**Density and volume per atom computed for crystals of space group P-6m2**

For 13 crystals of space group P-6m2, the table reports the density and volume per atom, computed at the LDA level in VASP 6.6.1. Mean atomic masses are derived from the formulas and do not depend on the calculations.

| crystal | density (g/cm³) | mean atomic mass (u) | volume per atom (Å³) |
|---|---|---|---|
| SrBr2 | 3.7 | 82 | 37.3 |
| InSe | 5.8 | 97 | 27.9 |
| SrMg3 | 2.4 | 40 | 27.8 |
| BaAlGe | 4.9 | 79 | 26.9 |
| BaAlSi | 4.0 | 64 | 26.4 |
| LiMg2 | 1.5 | 19 | 20.4 |
| LuMnIn | 9.6 | 115 | 19.9 |
| WMoSe4 | 8.4 | 99 | 19.7 |
| InAu3 | 16.4 | 176 | 17.9 |
| Tc3Sn | 11.2 | 102 | 15.2 |
| MgZn3 | 6.0 | 55 | 15.2 |
| Hf2N | 13.7 | 124 | 15.0 |
| OsTc3 | 14.5 | 120 | 13.8 |

The volume per atom ranges from 13.8 Å³ for OsTc3 to 37.3 Å³ for SrBr2. Across the table, the volume per atom mostly falls as the density rises, though not in every case. InSe and LiMg2 run against the tendency: with a density of 5.8 g/cm³ against 1.5 g/cm³, InSe has the higher density, whereas its volume per atom, 27.9 Å³ against 20.4 Å³, is larger. Although InSe has the larger volume per atom, it is the denser of the two, because its atoms are heavier on average: 97 u against 19 u for LiMg2.